Below are density of states near the Fermi level and Fermi velocity of 10 crystals of two elements, calculated with r2SCAN using Quantum ESPRESSO 7.5. Relaxation was done separately, with PBEsol. The mean atomic mass column is taken from the formula, not calculated.

| crystal | DOS within 0.2 eV of the Fermi level (states/eV per atom) | mean Fermi velocity (×10⁵ m/s) | mean atomic mass (u) |
|---|---|---|---|
| NbN (wurtzite) | 0.253 | 3.4 | 53 |
| LiPd (R-3m) | 0.301 | 7.9 | 57 |
| TaW3 (Fm-3m) | 0.378 | 7.9 | 183 |
| NbMo3 (P4/mmm) | 0.451 | 7.8 | 95 |
| TiCu (P4/nmm) | 0.558 | 4.0 | 56 |
| Mn3Si (Fm-3m) | 0.573 | 2.6 | 48 |
| BaSi2 (P6/mmm) | 0.582 | 5.8 | 64 |
| Ti3Zn (Pmm2) | 0.857 | 1.6 | 52 |
| MnCo2 (CdI2 type) | 1.492 | 2.9 | 58 |
| V2Ni (antifluorite) | 1.688 | 2.5 | 54 |

- At 1.688 states/eV per atom, the density of states near the Fermi level of V2Ni is the highest here. The density of states near the Fermi level of NbN, 0.253 states/eV per atom, is the lowest.
- The density of states near the Fermi level and the Fermi velocity tend to move in opposite directions: higher density of states near the Fermi level, lower Fermi velocity.
- NbMo3 and NbN go against this: NbMo3 has the higher density of states near the Fermi level (0.451 states/eV per atom vs 0.253 states/eV per atom), yet its Fermi velocity is higher (7.8 ×10⁵ m/s vs 3.4 ×10⁵ m/s).
- Similar density of states near the Fermi level does not mean similar Fermi velocity: Mn3Si and BaSi2 have 0.573 states/eV per atom and 0.582 states/eV per atom, but 2.6 ×10⁵ m/s and 5.8 ×10⁵ m/s.